Below are the density, band gap and lattice parameter c of 6 crystals of space group C2/m that contain tin. None of these values is measured: each was calculated with HISS, using the unnamed code.

```
crystal     density (g/cm³)  band gap (eV)  c (Å)
Co2NiCuSn4             8.83           0.00   6.70
NiCuPd2Sn4             8.98           0.00   6.84
SnPb3S4                6.97           0.63   7.25
NiCuAg2Sn4             8.32           0.00   7.26
SnPb3Se4               7.66           0.54   7.49
SnPb3Te4               7.70           0.95   7.92
```

The band gap does not change in one direction along the series SnPb3S4 0.63 eV, SnPb3Se4 0.54 eV, SnPb3Te4 0.95 eV, even though only one element is replaced down its group. The band gap and the density broadly move in opposite directions. A crystal with a larger band gap will usually have a lower density, though not always. SnPb3Te4 and SnPb3S4 go against this tendency. The band gap is larger for SnPb3Te4 (0.95 eV) than for SnPb3S4 (0.63 eV), whereas the density of SnPb3Te4, 7.70 g/cm³, is higher than that of SnPb3S4, 6.97 g/cm³. For the 3 crystals that contain lead, the mean band gap comes to 0.71 eV. For all other crystals it is 0.00 eV.